**The maximum zone-centre phonon frequency without LO shift, volume per atom and band gap of crystals that contain oxygen as calculated**

Calculations with optB86b-vdW in VASP supply the maximum zone-centre phonon frequency without LO shift, volume per atom and band gap of 8 crystals that contain oxygen, and the table collects the results.

```
crystal                   max. phonon at Γ, no LO shift (cm⁻¹)  volume per atom (Å³)  band gap (eV)
CO2 (Cmce)                                             2348.23                14.067            6.5
ZrSiO4 (F-43m)                                         1043.31                23.627            4.7
HfSiO4 (F-43m)                                         1064.38                23.199            4.6
Ca2SiO4 (I4/mmm)                                        735.04                10.680            4.3
SrCaO4 (I422)                                           844.15                12.634            2.6
TiO2 (rutile)                                           792.51                10.516            1.8
PbO (P4/nmm)                                            398.22                20.168            1.3
AgWO3 (cubic perovskite)                                637.10                12.007            0.0
```

A general trend links the two properties, in that a larger band gap usually comes with a higher maximum zone-centre phonon frequency without LO shift. Compare ZrSiO4 with HfSiO4: ZrSiO4 has the larger band gap, 4.7 eV against 4.6 eV, while its maximum zone-centre phonon frequency without LO shift of 1043.31 cm⁻¹ is lower than the 1064.38 cm⁻¹ of HfSiO4. Among the crystals in the table, 3 contain silicon. Their mean band gap is 4.5 eV, whereas the mean for the others is 2.4 eV.